Table of volume per atom, lattice parameter c, band gap and density for crystals of space group C2 that contain lead

This table gives calculated volume per atom, lattice parameter c, band gap and density for 7 crystals of space group C2 that contain lead. The method is PBE, and the calculations were done in GPAW.

| crystal | volume per atom (Å³) | c (Å) | band gap (eV) | density (g/cm³) |
|---|---|---|---|---|
| ScTaGe2Pb2 | 21.0 | 5.4999 | 0.00 | 10.335 |
| CuAuSn4Pb4 | 27.3 | 6.7226 | 0.00 | 9.525 |
| GeSnPb6C4 | 24.1 | 5.7954 | 0.00 | 8.521 |
| Si5Ge6Pb | 23.5 | 8.1062 | 0.28 | 4.608 |
| GePb2O6 | 13.8 | 5.9922 | 0.33 | 7.771 |
| Pb6Te3Se2S | 32.3 | 7.7816 | 0.54 | 7.777 |
| SiGe2PbO8 | 16.3 | 7.7676 | 1.71 | 4.322 |

As a rule here, the density is lower in crystals whose band gap is larger. Compare Pb6Te3Se2S with Si5Ge6Pb. With 0.54 eV against 0.28 eV, Pb6Te3Se2S has the larger band gap. Its density, however, is higher, at 7.777 g/cm³ against 4.608 g/cm³.